## A comparison of maximum atomic spin moments among crystals that contain oxygen

The table below lists the maximum atomic spin moments of 7 crystals that contain oxygen, calculated with PBEsol+U in VASP 6.6.1. All calculations start from structures previously relaxed with PBE. The mean atomic mass depends only on the formula, so it is not a result of the calculations.

| crystal | mean atomic mass (u) | max. spin moment of an atom (μB) |
|---|---|---|
| TiRuPb2O6 (Pmm2) | 66 | 0.547 |
| MgCd2CuO4 (P3m1) | 47 | 0.661 |
| MgCd2CoO4 (P3m1) | 47 | 2.661 |
| TiCoO3 (R-3) | 31 | 2.695 |
| NdAgO2 (I4_1/amd) | 71 | 2.844 |
| GeFe2O4 (spinel) | 35 | 3.732 |
| BaEu3O4 (Pm-3m) | 82 | 6.731 |

The maximum atomic spin moment ranges from 0.547 μB for TiRuPb2O6 to 6.731 μB for BaEu3O4. Across the table, the mean atomic mass does not follow the maximum atomic spin moment in any obvious way.